Listed are 13 crystals that contain nickel with their density, density of states near the Fermi level, formation energy and volume per atom, all computed at the PBE level in Quantum ESPRESSO.

| crystal | structure | density (g/cm³) | DOS within 0.2 eV of the Fermi level (states/eV per atom) | formation energy (eV/atom) | volume per atom (Å³) |
|---|---|---|---|---|---|
| NiPd | P-3m1 | 10.2 | 2.0 | 0.080 | 13.40 |
| Fe2Co3Ni5 | P4/mmm | 8.6 | 1.3 | 0.087 | 11.30 |
| NiMo3 | Cu3Au type | 9.9 | 0.8 | 0.108 | 14.48 |
| LiNi | CsCl type | 4.9 | 0.8 | 0.156 | 11.18 |
| TaNi2Si | P4mm | 10.5 | 0.7 | −0.308 | 12.89 |
| FeNi3 | Cu3Au type | 8.6 | 0.7 | −0.097 | 11.15 |
| LaNiAg | P-6m2 | 7.5 | 0.7 | −0.212 | 22.56 |
| Ti2TaNi3Ge3 | Amm2 | 8.8 | 0.6 | −0.557 | 14.13 |
| InNi | P6/mmm | 8.2 | 0.5 | −0.181 | 17.60 |
| LaNiBN | P4/nmm | 7.0 | 0.4 | −0.941 | 13.13 |
| Ni3Sn4 | C2/m | 8.4 | 0.4 | −0.215 | 18.32 |
| Ni3RuSi4 | R3 | 6.8 | 0.3 | −0.503 | 11.87 |
| CoNi2Si6 | I4/mmm | 4.9 | 0.2 | −0.407 | 13.11 |

Where the density of states near the Fermi level is higher, the formation energy is mostly higher as well. The tendency fails for TaNi2Si compared with InNi: density of states near the Fermi level 0.7 states/eV per atom against 0.5 states/eV per atom, yet formation energy −0.308 eV/atom against −0.181 eV/atom, so its formation energy is lower despite its higher density of states near the Fermi level.